Every value in the table below is a calculated one: VASP 6.6.1 was used with PBE+D3(BJ) to obtain the mean nearest-neighbour distance and energy above the bulk of 13 single layers.

\begin{tabular}{lrr}
\hline
crystal & mean nearest-neighbour distance (Å) & energy above the bulk (J/m²) \\
\hline
Pt2Te2SeS & 2.57 & 0.852 \\
Mo3SnTe8 & 2.78 & 0.578 \\
TiPdMoSe6 & 2.51 & 0.577 \\
BaZrTe6 & 3.10 & 0.542 \\
Ta2NiSe5 & 2.47 & 0.493 \\
GeSnSb4Te8 & 2.97 & 0.491 \\
Hf3TaSe8 & 2.64 & 0.475 \\
InBi2Sb3Te9 & 3.01 & 0.457 \\
LaLuTe6 & 3.11 & 0.448 \\
Hf2TeSe2S & 2.63 & 0.404 \\
ScGeSbSe4 & 2.67 & 0.395 \\
NbSbN2Cl2 & 2.31 & 0.294 \\
LaBr2 & 3.04 & 0.246 \\
\hline
\end{tabular}

In this table the mean nearest-neighbour distance and the energy above the bulk show no clear relation to each other. The energy above the bulk ranges from 0.246 J/m² for LaBr2 up to 0.852 J/m² for Pt2Te2SeS.